Crystals with the wurtzite structure, band gaps

I calculated the band gaps of 8 crystals with the wurtzite structure with LDA in Quantum ESPRESSO 7.5, and the table below lists the results. The structures are not relaxed at this level. I took them from a PBE relaxation done beforehand. Unlike the other columns, the mean atomic mass is not computed but read off the formula. Keep in mind that LDA band gaps generally come out below the measured ones.

| crystal | mean atomic mass (u) | band gap (eV) |
|---|---|---|
| BP | 21 | 0.9 |
| WAs | 129 | 0.0 |
| SnC | 65 | 0.9 |
| BN | 12 | 5.0 |
| LiCl | 21 | 5.5 |
| CuBr | 72 | 0.3 |
| GaN | 42 | 1.7 |
| BAs | 43 | 1.1 |

Of all rows, LiCl shows the largest band gap, at 5.5 eV. The smallest band gap belongs to WAs, at 0.0 eV. I see a tendency for the band gap to be smaller where the mean atomic mass is higher. I note GaN as an exception. Against BP, it has the higher mean atomic mass (42 u against 21 u), while its band gap is larger (1.7 eV against 0.9 eV). In BN 5.0 eV, BP 0.9 eV, BAs 1.1 eV, where only one element changes down a group, the band gap does not move in one direction.